# Films with (010) faces: minimum direct gap, electron affinity and ionisation energy

I calculated the minimum direct gap, electron affinity and ionisation energy for 8 films with (010) faces with LDA, using GPAW, and list the results below. I took the structures from an earlier relaxation at the r2SCAN level.

| crystal | crystal structure | film | minimum direct gap (eV) | electron affinity (eV) | ionisation energy (eV) |
|---|---|---|---|---|---|
| Al2SiGeO7(010) | Cm | 3.9 Å | 1.03 | 4.82 | 5.849 |
| BaAg2SnS4(010) | I222 | 7.1 Å | 1.60 | 4.35 | 5.951 |
| Ga3AlN4(010) | Cm | 7.9 Å | 1.95 | 4.09 | 6.042 |
| AlIn2As3(010) | Imm2 | 18.9 Å | 0.57 | 4.55 | 5.122 |
| Li3AlGa2Se3S3(010) | Cm | 11.0 Å | 2.21 | 3.93 | 5.947 |
| BiSeI(010) | Pnma | 8.5 Å | 1.86 | 4.26 | 6.071 |
| PbO2(010) | Pbcn | 11.9 Å | 0.25 | 7.15 | 7.313 |
| Na3BiO4(010) | P2/c | 13.4 Å | 1.04 | 4.02 | 5.057 |

I see a general tendency for the minimum direct gap to decrease as the electron affinity increases. The tendency does not hold for BiSeI(010) and Na3BiO4(010). Although BiSeI(010) has the larger electron affinity, 4.26 eV compared with 4.02 eV, its minimum direct gap of 1.86 eV is larger than the 1.04 eV of Na3BiO4(010). The 3 crystals that contain oxygen have a mean minimum direct gap of 0.77 eV, against 1.64 eV for the others.